## Crystals of space group Fm-3m that contain chlorine: elastic constant C12, lattice parameter a, Debye temperature and density

Each row holds one of 9 crystals of space group Fm-3m that contain chlorine. The columns give the elastic constant C12, lattice parameter a, Debye temperature and density, calculated with PBE in VASP.

```
crystal	C12 (GPa)	a (Å)	elastic Debye temperature (K)	density (g/cm³)
K2WCl6	10	9.99	150.7	3.163
K2HfCl6	9	10.22	150.6	2.917
Cs2HfCl6	6	10.73	113.8	3.537
Cs2NaLaCl6	9	11.15	168.9	3.072
Cs2LiLaCl6	14	10.84	162.6	3.255
Cs2LaAgCl6	18	11.09	136.1	3.536
Cs2TaCl6	7	10.62	112.6	3.658
K2AlAgCl6	21	10.14	208.4	2.715
Rb2HfCl6	7	10.41	130.3	3.306
```

The elastic constant C12 mostly rises with the Debye temperature. Crystals with a higher Debye temperature usually show a higher elastic constant C12. Cs2NaLaCl6 and Cs2LaAgCl6 go against this tendency. Cs2NaLaCl6 has the higher Debye temperature of the two (168.9 K against 136.1 K). Yet its elastic constant C12 is lower (9 GPa against 18 GPa).

Split the table by whether the crystals contain hafnium. The 3 that do have a mean elastic constant C12 of 7 GPa. The others average 13 GPa. Among these crystals, the elastic constant C12 is highest for K2AlAgCl6 (21 GPa). It is lowest for Cs2HfCl6 (6 GPa). Consider the series K2HfCl6 9 GPa, Rb2HfCl6 7 GPa, Cs2HfCl6 6 GPa. One element moves down its group, and the elastic constant C12 falls at every step.